The table lists the density, mean nearest-neighbour distance and minimum direct gap of 20 crystals of space group P6_3/mmc, calculated with HSE06 in VASP. Unlike the other columns, the mean atomic mass requires no calculation, only the formula.

```
crystal  density (g/cm³)  mean nearest-neighbour distance (Å)  mean atomic mass (u)  minimum direct gap (eV)
SiO2                 2.0                               1.6013                    20                      7.2
AlCuO2               5.1                               1.8761                    31                      4.0
LiLaO2               4.2                               1.9421                    44                      4.8
AlAgO2               6.3                               1.9661                    42                      4.2
LaCuO2               5.4                               1.9711                    59                      4.0
ScAgO2               5.5                               2.0866                    46                      4.3
InAgO2               7.1                               2.1083                    64                      2.5
LaAgO2               6.0                               2.1422                    70                      4.4
NaTaO2               9.0                               2.1874                    59                      2.4
AlCuS2               3.5                               2.2158                    39                      2.8
KTaO2                8.4                               2.2651                    63                      1.9
AlCuSe2              4.7                               2.3405                    62                      2.2
NaBeP                2.0                               2.4282                    21                      2.5
Ge                   5.3                               2.4550                    73                      0.4
SrO                  4.2                               2.4671                    52                      4.0
NaBeAs               3.2                               2.5101                    36                      2.1
NaBeSb               3.7                               2.7085                    51                      2.1
KZnP                 3.0                               2.7357                    45                      1.6
NaBeBi               5.4                               2.7725                    80                      1.3
CaS                  2.1                               2.7765                    36                      4.0
```

The largest minimum direct gap in the table belongs to SiO2 (7.2 eV), the smallest to Ge (0.4 eV). Where the minimum direct gap is larger, the mean nearest-neighbour distance is mostly smaller. The trend does not hold for CaS against KTaO2. Although CaS has a larger minimum direct gap, 4.0 eV compared with 1.9 eV, its mean nearest-neighbour distance of 2.7765 Å is larger than the 2.2651 Å of KTaO2.